Calculated transverse speed of sound, elastic constant C11 and elastic constant C12 of crystals of two elements

For each of 11 crystals of two elements, the table shows the transverse speed of sound, elastic constant C11 and elastic constant C12. These figures were computed with PBE+D3(BJ), using the unnamed code.

| crystal | structure | transverse speed of sound (km/s) | C11 (GPa) | C12 (GPa) |
|---|---|---|---|---|
| AgRu3 | Cu3Au type | 3.161 | 370.83 | 189 |
| RuSe2 | Pa-3 | 3.495 | 335.14 | 62 |
| PtTe2 | CdI2 type | 2.002 | 164.02 | 55 |
| ZnO | zinc blende | 2.617 | 160.68 | 124 |
| PdBi2 | I4/mmm | 1.366 | 109.05 | 65 |
| Si3As4 | P-43m | 3.146 | 106.09 | 44 |
| Ge3As4 | P-43m | 2.419 | 87.06 | 37 |
| PtSn2 | P-3m1 | 1.428 | 86.22 | 45 |
| PtPb2 | P-3m1 | 1.024 | 63.69 | 35 |
| HgSe | zinc blende | 1.257 | 56.74 | 44 |
| TeSe3 | P3_121 | 1.677 | 36.78 | 12 |

Where the transverse speed of sound is higher, the elastic constant C11 is mostly higher too. Compare Si3As4 with PtTe2. With 3.146 km/s against 2.002 km/s, Si3As4 has the higher transverse speed of sound. Its elastic constant C11, however, is lower, at 106.09 GPa against 164.02 GPa.

Ge3As4 and PdBi2 also go against the tendency. Ge3As4 has the higher transverse speed of sound (2.419 km/s against 1.366 km/s), yet its elastic constant C11 is lower than that of PdBi2: 87.06 GPa against 109.05 GPa. The transverse speed of sound of AgRu3 is 3.161 km/s, close to the 3.146 km/s of Si3As4. The elastic constant C11, however, is 370.83 GPa for AgRu3 and 106.09 GPa for Si3As4. The transverse speed of sound ranges from 1.024 km/s for PtPb2 to 3.495 km/s for RuSe2.